Listed below are formation energy and net spin moment per atom for 18 crystals that contain magnesium. None of the values is measured, since all come from PBEsol calculations in Quantum ESPRESSO 7.5.

| crystal | formation energy (eV/atom) | net moment per atom (μB) |
|---|---|---|
| MgMnTe2 (P3m1) | -0.347 | 1.250 |
| Mg2FeF6 (Fm-3m) | -2.214 | 0.491 |
| MgCo4O5 (I-4m2) | -1.034 | 1.088 |
| MgVAs (Fmm2) | -0.143 | 0.262 |
| Mg4CdCoO6 (P-3m1) | -2.097 | 0.250 |
| MgMnTe2 (P-3m1) | -0.388 | 1.233 |
| Mg4MnO5 (I4/mmm) | -2.462 | 0.474 |
| MgTi4CdO8 (F-43m) | -2.668 | 0.131 |
| Mg2MnB6 (C2/m) | -0.149 | 0.263 |
| Mg3MnZnCdO6 (Cm) | -1.946 | 0.413 |
| MgCoO2 (P3m1) | -1.613 | 0.747 |
| MgCuO2 (P-4m2) | -1.520 | 0.233 |
| MgSc4MnSe8 (F-43m) | -1.441 | 0.357 |
| Mg2ZnCd2CuO6 (Cm) | -1.491 | 0.084 |
| MgNi3O4 (Pm-3m) | -1.195 | 0.000 |
| MgVCrO4 (Imma) | -2.361 | 0.143 |
| MgMn3Te4 (P-4m2) | -0.176 | 0.000 |
| MgCr2Se4 (spinel) | -0.679 | 0.857 |

The formation energy and the net spin moment per atom do not appear to be related in any clear way in these data. A mean net spin moment per atom of 0.828 μB is found for the 3 crystals that contain tellurium. The other crystals give a mean of 0.386 μB.